Crystals of space group P4mm: maximum zone-centre phonon frequency without LO shift, elastic constant C33, elastic constant C44 and elastic constant C11

Below are PET-OMAD-S results for 12 crystals of space group P4mm. The calculations were run in UPET and give the maximum zone-centre phonon frequency without LO shift, elastic constant C33, elastic constant C44 and elastic constant C11 of each crystal.

| crystal | max. phonon at Γ, no LO shift (cm⁻¹) | C33 (GPa) | C44 (GPa) | C11 (GPa) |
|---|---|---|---|---|
| SrHg2AsP | 267.1 | 56.95 | 0.28 | 82.92 |
| InCuSn | 124.3 | 65.02 | 3.63 | 69.65 |
| NaTi2PC | 583.3 | 44.96 | 7.97 | 126.17 |
| BaZrAg2Sb4 | 162.4 | 74.32 | 31.04 | 91.23 |
| Hf2Si2PI | 357.9 | 40.70 | 31.86 | 203.15 |
| Mg2ZnGeS4 | 284.7 | 146.33 | 40.61 | 135.88 |
| Mg3Ag13 | 229.9 | 128.47 | 51.62 | 128.31 |
| Ti2Ge2SeS | 318.0 | 202.24 | 63.57 | 201.46 |
| TiTaV2Ge2 | 319.4 | 328.01 | 68.54 | 196.77 |
| ZrTaV2Ge2 | 305.4 | 315.90 | 81.19 | 193.24 |
| HfTaV2Ge2 | 309.1 | 329.62 | 83.58 | 200.24 |
| Ti2CuAg | 301.9 | 172.63 | 90.95 | 167.55 |

The maximum zone-centre phonon frequency without LO shift of NaTi2PC is the highest in this set, at 583.3 cm⁻¹. At the other end, InCuSn has a maximum zone-centre phonon frequency without LO shift of 124.3 cm⁻¹. There is a tendency for maximum zone-centre phonon frequency without LO shift and elastic constant C11 to move in the same direction. Crystals with a higher maximum zone-centre phonon frequency without LO shift mostly show a higher elastic constant C11. Compare NaTi2PC with ZrTaV2Ge2. The maximum zone-centre phonon frequency without LO shift is 583.3 cm⁻¹ for NaTi2PC and 305.4 cm⁻¹ for ZrTaV2Ge2. The elastic constant C11, however, is 126.17 GPa for NaTi2PC and 193.24 GPa for ZrTaV2Ge2, so that of NaTi2PC is lower. Consider TiTaV2Ge2 319.4 cm⁻¹, ZrTaV2Ge2 305.4 cm⁻¹, HfTaV2Ge2 309.1 cm⁻¹. Here one element is replaced by the next one down its group, but the maximum zone-centre phonon frequency without LO shift does not follow a single trend. 3 crystals in the table contain phosphorus. Their mean maximum zone-centre phonon frequency without LO shift is 402.8 cm⁻¹. The remaining crystals average 261.7 cm⁻¹.